### Calculated mean nearest-neighbour distance and density for crystals of space group I-4m2

Below are 13 crystals of space group I-4m2. Their mean nearest-neighbour distance and density come from PBE calculations carried out in VASP. Unlike the other columns, the mean atomic mass comes directly from the formula, not from the calculations.

| crystal | mean nearest-neighbour distance (Å) | density (g/cm³) | mean atomic mass (u) |
|---|---|---|---|
| Al5As2N3 | 2.10 | 3.68 | 32.68 |
| YGeSbS4 | 2.73 | 4.11 | 58.79 |
| GaIn2P3 | 2.49 | 4.43 | 65.38 |
| ZnNiPCl | 2.36 | 4.64 | 47.62 |
| In5SbAs2P2 | 2.66 | 5.09 | 90.77 |
| SnBiSbS4 | 2.78 | 5.31 | 82.53 |
| GeSb2Te2Se2 | 2.92 | 5.77 | 104.18 |
| Ga2TlAs3 | 2.54 | 5.98 | 94.77 |
| SrCaHgSn | 3.43 | 6.00 | 111.75 |
| InGeSbTe4 | 2.95 | 6.09 | 117.09 |
| PdSi | 2.51 | 7.07 | 67.25 |
| Hg5Te3Se2 | 2.80 | 7.45 | 154.37 |
| CeFeIrP2 | 2.46 | 9.33 | 90.03 |

A higher mean atomic mass tends to go with a higher density in this table. The tendency does not hold for GeSb2Te2Se2 and PdSi. Although GeSb2Te2Se2 has the higher mean atomic mass, 104.18 u compared with 67.25 u, its density of 5.77 g/cm³ is lower than the 7.07 g/cm³ of PdSi. Although the atoms of GeSb2Te2Se2 are heavier, it is the less dense of the two. Its atoms take up more room: the volume per atom is 29.997 Å³, against 15.800 Å³ for PdSi. Density is mean atomic mass over volume per atom, so the volume difference outweighs the mass difference. The density ranges from 3.68 g/cm³ for Al5As2N3 to 9.33 g/cm³ for CeFeIrP2.